Record of elastic constant C11, volume per atom and elastic constant C12 for crystals of space group R3

Below: elastic constant C11, volume per atom and elastic constant C12 for 10 crystals of space group R3, as calculated with PET-MAD-S 1.6 in UPET 0.3.1. Unlike the other columns, the mean atomic mass followed directly from the formula.

```
crystal      C11 (GPa)  volume per atom (Å³)  C12 (GPa)  mean atomic mass (u)
Ag3SI               56                23.950      34.16                 96.51
CuAuSn2            110                20.873      80.45                124.48
Ga2In2N3F3         265                13.617     112.04                 46.81
Li2ZrWO6           209                10.667      53.02                 38.49
Ga2In2P3F3          99                20.527      44.96                 51.90
Zr6CN3             329                14.711      85.16                 60.14
Li2HfWS6            72                19.251      27.98                 56.86
Ga2In2As3F3         84                22.211      40.62                 65.08
Ge3Sn3N8           250                13.186      93.06                 49.01
MgCdSn2O6          295                12.074     139.18                 47.01
```

The elastic constant C11 ranged from 56 GPa for Ag3SI up to 329 GPa for Zr6CN3. A higher elastic constant C11 tended to go with a higher elastic constant C12 in this table. Against this tendency, the elastic constant C12 of Zr6CN3 (85.16 GPa) was lower than that of Ga2In2N3F3 (112.04 GPa), even though Zr6CN3 had the higher elastic constant C11 (329 GPa against 265 GPa).